## Mean nearest-neighbour distance and formation energy across crystals of space group P3m1

For 10 crystals of space group P3m1, the mean nearest-neighbour distance and formation energy below were calculated with rVV10 in the unnamed code. Mean atomic masses are taken from the formula and were not calculated.

```
crystal         mean atomic mass (u)  mean nearest-neighbour distance (Å)  formation energy (eV/atom)
Hf3TiSe3S5                     81.71                                2.573                     -1.4731
Hf2TeS3                        96.79                                2.644                     -1.2522
Zr3WSe6S2                      82.95                                2.653                     -1.0093
Ti3WSe5S3                      68.21                                2.535                     -0.9460
Mo4TeS7                        61.32                                2.467                     -0.8384
Ta2NbWTe3Se2S3                106.30                                2.618                     -0.6137
Ga3GeSbS7                      52.33                                2.545                     -0.5136
NbSnTeSe3                      96.02                                2.765                     -0.3123
GaGeBi3Te7                    138.54                                3.061                     -0.1726
Ga3In3Sb2N4                    71.10                                2.277                     -0.1060
```

The highest formation energy belongs to Ga3In3Sb2N4, the lowest to Hf3TiSe3S5. Knowing the formation energy of a crystal in this table says little about its mean atomic mass.